Calculations with revPBE+D3(BJ), run in VASP 6.6.1, supplied the volume per atom, formation energy and density of the 14 crystals of two elements collected in the table below. One column stands apart: the mean atomic mass is read off the formula, not obtained from the calculations.

\begin{tabular}{lrrrrr}
\hline
crystal & structure & volume per atom (Å³) & formation energy (eV/atom) & mean atomic mass (u) & density (g/cm³) \\
\hline
Ge3Pb & P3m1 & 27.6 & 0.2414 & 106.3 & 6.383 \\
Ge3Sn & P3m1 & 26.0 & 0.0490 & 84.1 & 5.366 \\
SiGe3 & P3m1 & 22.1 & 0.0303 & 61.5 & 4.615 \\
HgO & rock salt & 14.7 & -0.1604 & 108.3 & 12.260 \\
HgO & P3\_121 & 17.0 & -0.2741 & 108.3 & 10.587 \\
HgO & P3\_221 & 17.0 & -0.2741 & 108.3 & 10.587 \\
HgO & Pnma & 17.0 & -0.2752 & 108.3 & 10.584 \\
GaAs & zinc blende & 22.6 & -0.2823 & 72.3 & 5.321 \\
CdSe & NiAs type & 22.7 & -0.4684 & 95.7 & 7.007 \\
CdSe & rock salt & 22.4 & -0.5096 & 95.7 & 7.101 \\
PbI2 & R-3m & 41.3 & -0.9756 & 153.7 & 6.185 \\
GeO2 & P6\_3/mmc & 22.1 & -1.2744 & 34.9 & 2.622 \\
SiO2 & P6\_3/mmc & 17.2 & -2.6643 & 20.0 & 1.930 \\
NaF & rock salt & 12.6 & -2.7964 & 21.0 & 2.766 \\
\hline
\end{tabular}

The highest density in the table belongs to HgO (rock salt), at 12.260 g/cm³, while SiO2 sits at the other end with 1.930 g/cm³. There is a general trend linking the two properties. Crystals whose mean atomic mass is higher mostly have a density that is higher too. The comparison between PbI2 and CdSe (rock salt) breaks the pattern. The mean atomic mass is 153.7 u for PbI2 and 95.7 u for CdSe (rock salt), but the density of PbI2, 6.185 g/cm³, is lower than the 7.101 g/cm³ found for CdSe (rock salt). Although its atoms are heavier, PbI2 is less dense than CdSe (rock salt). The reason is simply that they take up more room, with a volume per atom of 41.3 Å³ compared with 22.4 Å³. Ge3Pb and HgO (P3_221) are almost identical in mean atomic mass, at 106.3 u and 108.3 u, yet their density differs clearly: 6.383 g/cm³ against 10.587 g/cm³. Averaged over the 4 crystals that contain mercury, the density comes to 11.005 g/cm³. The remaining crystals average 4.930 g/cm³.